Table of transverse speed of sound, density and maximum zone-centre phonon frequency without LO shift for crystals of space group Cm

The table contains 6 crystals of space group Cm. For each crystal it shows the transverse speed of sound, density and maximum zone-centre phonon frequency without LO shift, calculated with CHGNet 0.3.0 in the chgnet package.

```
crystal    transverse speed of sound (km/s)  density (g/cm³)  max. phonon at Γ, no LO shift (cm⁻¹)
W3MoO12                                 2.7             6.01                                 978.9
Ta3SbN4O4                               2.4             7.80                                 866.4
Hf2TiNbO8                               2.1             6.17                                 728.9
MgCdCo4O6                               2.0             5.00                                 413.1
CdCo2O3                                 1.8             5.62                                 415.3
MgCdCu4O6                               1.2             5.38                                 436.9
```

W3MoO12 has the highest transverse speed of sound, 2.7 km/s. MgCdCu4O6 has the lowest, 1.2 km/s. The table shows a tendency for the maximum zone-centre phonon frequency without LO shift to increase with the transverse speed of sound. Some crystals do not fit this tendency. The tendency does not hold for MgCdCo4O6 and MgCdCu4O6. For MgCdCo4O6, the transverse speed of sound is 2.0 km/s and the maximum zone-centre phonon frequency without LO shift is 413.1 cm⁻¹. For MgCdCu4O6, they are 1.2 km/s and 436.9 cm⁻¹. So MgCdCo4O6 has the higher transverse speed of sound but the lower maximum zone-centre phonon frequency without LO shift. Averaged over the 3 crystals that contain cadmium, the transverse speed of sound is 1.7 km/s. Averaged over the rest, it is 2.4 km/s. These calculations say nothing about whether every crystal listed can actually be made. Some are known only from calculations.